Here we collect the maximum shift of a host atom, gap between filled and empty levels and defect formation energy of 9 point defects in crystals that contain selenium. Every value was calculated with r2SCAN, using the unnamed code.

| crystal | crystal structure | defect | max. shift of a host atom (Å) | gap between filled and empty levels (eV) | defect formation energy (eV) |
|---|---|---|---|---|---|
| Pb7TeSe5S | R3m | Se vacancy (site 1 of 5), cell of 41 atoms | 0.27 | 0.6 | 2.578 |
| Pb4TeSe3 | Cmmm | Pb interstitial, cell of 33 atoms | 1.39 | 0.0 | 2.403 |
| SnPb3Se4 | Pmn2_1 | Se vacancy (site 3 of 3), cell of 31 atoms | 0.49 | 0.4 | 2.384 |
| Zn2Hg3Te4Se | R3m | Zn vacancy (next to 3 Se and 1 Te), cell of 29 atoms | 0.31 | 0.0 | 1.849 |
| Cd2Hg2Te3Se | R3m | Te-on-Hg antisite (next to 3 Se and 1 Te), cell of 32 atoms | 0.24 | 0.2 | 1.661 |
| InAgSe2 | I-42d | In-on-Ag antisite, cell of 32 atoms | 0.22 | 0.0 | 0.874 |
| Cu2GeSe3 | Cc | Cu vacancy (site 1 of 2), cell of 35 atoms | 0.12 | 0.0 | 0.336 |
| Zn3CdSeS3 | Cm | Zn-on-Cd antisite, +1.6% biaxial strain in the (001) plane, cell of 32 atoms | 0.17 | 2.0 | -0.181 |
| GaCuSeS | Cc | S-on-Se antisite, +0.75% biaxial strain in the (001) plane, cell of 32 atoms | 0.16 | 0.8 | -0.230 |

A larger maximum shift of a host atom mostly goes with a higher defect formation energy here, although the trend is not strict. Not all crystals follow this pattern. The maximum shift of a host atom is larger for the Se vacancy in SnPb3Se4 (0.49 Å) than for the Se vacancy in Pb7TeSe5S (0.27 Å), whereas the defect formation energy of the Se vacancy in SnPb3Se4 (2.384 eV) is lower than that of the Se vacancy in Pb7TeSe5S (2.578 eV). Taking the 3 crystals that contain lead on their own, their maximum shift of a host atom averages 0.72 Å. For the remaining crystals the mean is 0.20 Å. Looking down the maximum shift of a host atom column, the largest value belongs to the Pb interstitial in Pb4TeSe3 (1.39 Å) and the smallest to the Cu vacancy in Cu2GeSe3 (0.12 Å).

Each defect is neutral, and its energy assumes that atoms are exchanged with the pure elements.